We calculated the density, volume per atom, effective electron mass and formation energy for 11 crystals of four elements using PBEsol in VASP 6.6.1, and the results are gathered in the table.

```
crystal,density (g/cm³),volume per atom (Å³),electron mass (mₑ),formation energy (eV/atom)
TaBi2SbO8 (P2/c),7.464,15.733,1.12,-1.7006
Mg2Zn3CdTe6 (P3m1),5.049,30.774,0.10,-0.5133
AlGaIn4P6 (P1),4.357,23.558,0.09,-0.2801
Al3GaCu4O8 (P-3m1),5.433,10.179,0.71,-1.9624
Mg2Ge5SnO8 (Pm),5.093,13.417,0.48,-1.5296
MgZnCd2Te4 (P-4m2),5.291,32.361,0.09,-0.4848
Y2ScInN4 (P4mm),6.195,13.189,0.21,-1.3806
Al4GaB7N12 (P3m1),3.729,7.818,0.44,-1.0063
Ca2ZrHfO6 (P4/mmm),5.445,13.598,0.50,-3.2885
KLiTa2S6 (R3),4.837,20.607,0.46,-0.9760
HfTi2Pb3O9 (Cmmm),9.063,12.701,0.71,-2.4739
```

- There is a general tendency for a higher formation energy to go with a lower density. Do not expect it to hold for every pair.
- There are exceptions, MgZnCd2Te4 among them. Its formation energy (-0.4848 eV/atom) is higher than that of Al4GaB7N12 (-1.0063 eV/atom), while its density (5.291 g/cm³) is higher than that of Al4GaB7N12 (3.729 g/cm³).
- The 5 crystals that contain oxygen have a mean density of 6.500 g/cm³. The others average 4.910 g/cm³.